Overview of the change in volume per atom and distance to the site's neighbours of point defects in crystals that contain germanium

Using VASP with RPBE, I obtained the change in volume per atom and distance to the site's neighbours of 7 point defects in crystals that contain germanium, listed in the table below.

| crystal | crystal structure | defect | change in volume (%) | mean distance to neighbours (Å) |
|---|---|---|---|---|
| Si3Ge | P3m1 | P-doped, cell of 36 atoms | -0.35 | 2.417 |
| Si8Ge7C | Amm2 | 14.3% As | -0.23 | 2.437 |
| LaCu2Ge2 | I4/mmm | 25% Al | 0.64 | 2.514 |
| Si2GeC | P6_3mc | 6.25% Ga | 0.73 | 2.205 |
| SiGe7 | P-43m | P-doped, cell of 32 atoms | 0.86 | 2.494 |
| SiGe4 | I-4m2 | Bi-doped, cell of 50 atoms | 2.05 | 2.726 |
| CoNiSi2Ge2 | R3m | Pd-doped, cell of 24 atoms | 3.39 | 2.536 |

In general, the distance to the site's neighbours is larger where the change in volume per atom is larger, though not in every case. This does not hold for Si2GeC with 6.25% Ga and Si8Ge7C with 14.3% As. Although the change in volume per atom of Si2GeC with 6.25% Ga is larger (0.73 % compared with -0.23 %), its distance to the site's neighbours of 2.205 Å is smaller than the 2.437 Å of Si8Ge7C with 14.3% As. I obtain the largest distance to the site's neighbours for Bi-doped SiGe4, with 2.726 Å, and the smallest for Si2GeC with 6.25% Ga, with 2.205 Å.